### Calculated formation energy and maximum zone-centre phonon frequency without LO shift for crystals of 5 elements

For 8 crystals of 5 elements, the table gives the formation energy and maximum zone-centre phonon frequency without LO shift as calculated with MACE-MPA-0 in MACE 0.3.16.

```
crystal	structure	formation energy (eV/atom)	max. phonon at Γ, no LO shift (cm⁻¹)
SrZrTiPbO6	P4mm	-2.927	813.4
MgCu2SiSe3S	Cm	-0.579	426.9
KCaNbPbO6	F-43m	-2.130	787.6
Al6Co2NiCuAg2	Pmm2	-0.298	343.5
ZnAu2SiSe2S2	C2	-0.300	397.9
LaLuCu2Te2O2	P4mm	-1.901	411.4
ZnCdGePbO6	R3	-1.360	566.5
MnCo2Ni2CuPt2	P4/mmm	-0.059	241.6
```

- Where the maximum zone-centre phonon frequency without LO shift is higher, the formation energy tends to be lower.
- Compare MgCu2SiSe3S and LaLuCu2Te2O2. The maximum zone-centre phonon frequency without LO shift of MgCu2SiSe3S is higher, 426.9 cm⁻¹ against 411.4 cm⁻¹, but its formation energy is higher: −0.579 eV/atom against −1.901 eV/atom.
- MnCo2Ni2CuPt2 has the highest formation energy in the table, −0.059 eV/atom, and SrZrTiPbO6 has the lowest formation energy, −2.927 eV/atom.
- The 4 crystals that contain oxygen have a mean formation energy of −2.079 eV/atom, while the others average −0.309 eV/atom.